Using PET-MAD-S 1.6 in UPET 0.3.1, we obtained the density, elastic constant C11 and Young's modulus of 17 crystals of space group P-4m2. The table shows them.

| crystal | density (g/cm³) | C11 (GPa) | Young's modulus (GPa) |
|---|---|---|---|
| Al2SbP | 3.471 | 115.77 | 89.5 |
| CdZnS2 | 4.504 | 103.17 | 61.5 |
| Al3BSb4 | 4.543 | 106.79 | 88.4 |
| Al3InSb4 | 4.599 | 87.34 | 62.9 |
| SiGeSn2 | 4.983 | 91.44 | 63.6 |
| NaCuSnN2 | 5.021 | 134.57 | 66.2 |
| MgZnCd2Te4 | 5.184 | 63.78 | 40.5 |
| CsZrCuN2 | 5.268 | 164.57 | 70.5 |
| YGaN2 | 5.322 | 236.42 | 116.5 |
| GeSn2C | 6.144 | 127.49 | 95.7 |
| Ti2CuAuSi4 | 6.748 | 202.51 | 175.2 |
| TiTlCuN2 | 6.941 | 163.04 | 84.2 |
| SnPb3 | 7.731 | 54.93 | 33.4 |
| Nb2CuAuSi4 | 7.816 | 244.20 | 205.2 |
| GePb3 | 7.867 | 57.76 | 38.2 |
| ZrTiPd2Sn2 | 7.943 | 195.81 | 142.4 |
| HfSnC2 | 8.327 | 256.04 | 145.1 |

Crystals with a higher elastic constant C11 tend to have a higher Young's modulus. NaCuSnN2 and Al3BSb4 go against this trend. The elastic constant C11 of NaCuSnN2 is higher (134.57 GPa against 106.79 GPa). Yet its Young's modulus is lower: 66.2 GPa against 88.4 GPa.